Listed below are the Fermi velocity and density of states at the Fermi level of 6 crystals of two elements. The numbers come from calculations with PBE as the method and FLEUR as the code. Structural relaxation was not part of these runs. It had been done before, with PBEsol. No calculation enters the mean atomic mass, which follows from the composition given by each formula.

```
crystal,mean Fermi velocity (×10⁵ m/s),DOS at the Fermi level (states/eV per atom),mean atomic mass (u)
Al3Cu (I4/mmm),12.718,0.3,36.12
YMg2 (P6/mmm),4.553,0.7,45.84
Ti3Zn (Cu3Au type),1.977,1.0,52.25
MoSe3 (ReO3 type),5.695,0.8,83.22
ScBi (rock salt),6.410,0.2,126.97
InPt3 (Cu3Au type),3.954,0.8,175.01
```

Of all crystals in the table, Al3Cu has the highest Fermi velocity, at 12.718 ×10⁵ m/s, and Ti3Zn the lowest, at 1.977 ×10⁵ m/s. As a rule, where the Fermi velocity is higher, the density of states at the Fermi level is lower. The Fermi velocity of Al3Cu is higher than that of ScBi, 12.718 ×10⁵ m/s compared with 6.410 ×10⁵ m/s, and still its density of states at the Fermi level is higher: 0.3 states/eV per atom for Al3Cu, 0.2 states/eV per atom for ScBi.